For 9 crystals of two elements, the elastic constant C11, Poisson's ratio and density were calculated with CP2K at the PBE+D3(BJ) level. The results are given in the table.

| crystal | C11 (GPa) | Poisson's ratio | density (g/cm³) |
|---|---|---|---|
| AgBr (zinc blende) | 32.83 | 0.47 | 5.173 |
| SnS2 (Fd-3m) | 66.89 | 0.23 | 4.302 |
| SrGa3 (Cu3Au type) | 72.39 | 0.20 | 5.530 |
| Bi2Te3 (R-3m) | 76.91 | 0.25 | 7.812 |
| ZnTe (wurtzite) | 82.31 | 0.31 | 5.615 |
| Ag2Hg (P6/mmm) | 127.65 | 0.42 | 12.281 |
| AlP (wurtzite) | 156.69 | 0.27 | 2.382 |
| SnAs (rock salt) | 164.11 | 0.26 | 6.737 |
| ZnO (wurtzite) | 188.32 | 0.37 | 5.555 |

The highest Poisson's ratio in the table is found for AgBr (0.47), and the lowest for SrGa3 (0.20). The Poisson's ratio and the elastic constant C11 appear to be unrelated within this set.